**Crystals that contain tantalum: density and volume per atom**

I ran PBE calculations in VASP 6.6.1 for 7 crystals that contain tantalum. The table gives their density and volume per atom. The mean atomic mass was not calculated. It is read off from the formula of each crystal.

| crystal | density (g/cm³) | mean atomic mass (u) | volume per atom (Å³) |
|---|---|---|---|
| Ta2SiOF2 (Cmmm) | 8.2 | 74.00 | 15.0 |
| Ta3N (P-62m) | 13.0 | 139.21 | 17.8 |
| TaCl2F (Cmmm) | 6.0 | 67.71 | 18.6 |
| TaAl4 (I4mm) | 4.3 | 57.78 | 22.5 |
| Ta2Sn (F-43m) | 11.3 | 160.20 | 23.5 |
| TaBi (rock salt) | 13.1 | 194.96 | 24.8 |
| TaBi (Imm2) | 9.6 | 194.96 | 33.7 |

The density ranges from 4.3 g/cm³ for TaAl4 to 13.1 g/cm³ for TaBi (rock salt). Crystals with a higher mean atomic mass mostly have a higher density as well. It is a tendency, not a strict rule. TaBi (Imm2) is one case that doesn't fit. Its mean atomic mass of 194.96 u is higher than the 139.21 u of Ta3N. Its density of 9.6 g/cm³ is lower than the 13.0 g/cm³ of Ta3N. Why is TaBi (Imm2) less dense than Ta3N, although its atoms are heavier? The volume per atom explains it fully. For TaBi (Imm2) it is 33.7 Å³, and for Ta3N it is 17.8 Å³. Density is mean atomic mass over volume per atom, so the larger volume more than offsets the larger mass.